**A comparison of band gaps across crystals of space group C2**

Using LAK in VASP, I worked out the band gaps for 10 crystals of space group C2, and these calculated values make up the table below. Before these calculations, the structures were relaxed using a different method, r2SCAN. The mean atomic mass in the table is not a calculated result, as it follows directly from the chemical formula.

```
crystal      band gap (eV)  mean atomic mass (u)
Mg3Si2GeP6           1.224                    32
Ni4WMo3O16           1.552                    40
Ge4PbO9              4.339                    46
Y2TaNbO8             4.242                    48
Ni4WMo3S16           0.000                    51
TiSeS                1.480                    53
Al3Mo3SiGe2          0.000                    60
Ni4WMo3Se16          0.000                    82
Ta2Nb2AsP3           0.000                    89
W3Mo5                0.000                   129
```

The 3 crystals that contain oxygen have a mean band gap of 3.378 eV, whereas the others have a mean of 0.386 eV. The data suggest that the band gap tends to decrease as the mean atomic mass increases, even if not every crystal follows this. Y2TaNbO8 goes against this. Its mean atomic mass is higher than that of Mg3Si2GeP6 (48 u against 32 u), yet its band gap is larger (4.242 eV against 1.224 eV).